Computed band gap and mean nearest-neighbour distance for crystals of four elements

Below are 13 crystals of four elements with their band gap and mean nearest-neighbour distance, calculated with r2SCAN using GPAW 26.7.0.

| crystal | band gap (eV) | mean nearest-neighbour distance (Å) |
|---|---|---|
| SrAl2B2O7 (R32) | 5.28 | 1.55 |
| Mg3Zn2CdTe6 (P31m) | 1.86 | 2.71 |
| Zn8Te3Se2S3 (Pm) | 1.44 | 2.43 |
| Cs2AgPCl6 (Fm-3m) | 1.12 | 2.71 |
| Al2GaInSb4 (P-42m) | 0.63 | 2.69 |
| ZnCu2GeSe4 (I-4) | 0.31 | 2.41 |
| SnPbTeSe (P4/mmm) | 0.00 | 3.13 |
| Cu2HgSnTe4 (Fmm2) | 0.00 | 2.64 |
| Pd5IrSi2Ge (Amm2) | 0.00 | 2.43 |
| ZrIr2MoSi2 (Pmc2_1) | 0.00 | 2.49 |
| NiPd2IrSi8 (P2/m) | 0.00 | 2.40 |
| TiMoSi2Ge2 (F222) | 0.00 | 2.54 |
| ScGeSbTe4 (Cmme) | 0.00 | 2.96 |

The mean nearest-neighbour distance is largest for SnPbTeSe (3.13 Å) and smallest for SrAl2B2O7 (1.55 Å). Knowing the band gap of a crystal in this table says little about its mean nearest-neighbour distance.